This exercise uses 8 bismuth-doped crystals that contain antimony. Their change in volume per atom, distance to the site's neighbours and gap between filled and empty levels come from calculations with r2SCAN in VASP 6.6.1.

| crystal | crystal structure | defect | change in volume (%) | mean distance to neighbours (Å) | gap between filled and empty levels (eV) |
|---|---|---|---|---|---|
| Hf4CoIr3Sb4 | P-43m | Bi-doped, cell of 24 atoms | 0.7 | 2.9809 | 1.30 |
| Al4SbAs3 | Pmm2 | Bi-doped, cell of 32 atoms | 0.5 | 2.6744 | 1.03 |
| Na3Sb | P6_3/mmc | Bi-doped, cell of 24 atoms | 0.6 | 3.3300 | 0.86 |
| B5Sb2AsP2 | R3m | Bi-doped, cell of 30 atoms | 0.9 | 2.2722 | 0.46 |
| Sb4Te5Se | P-1 | Bi-doped, cell of 30 atoms | 0.6 | 3.0929 | 0.38 |
| Ga4SnSb2Te | I-42m | Bi-doped, cell of 32 atoms | 0.1 | 2.7375 | 0.00 |
| Ga4CdSb4Se | R3m | Bi-doped, cell of 40 atoms | 1.1 | 2.7598 | 0.00 |
| In2SbAs | P3m1 | Bi-doped, cell of 36 atoms | 0.5 | 2.8622 | 0.00 |

The change in volume per atom and the gap between filled and empty levels show no clear relation in this table.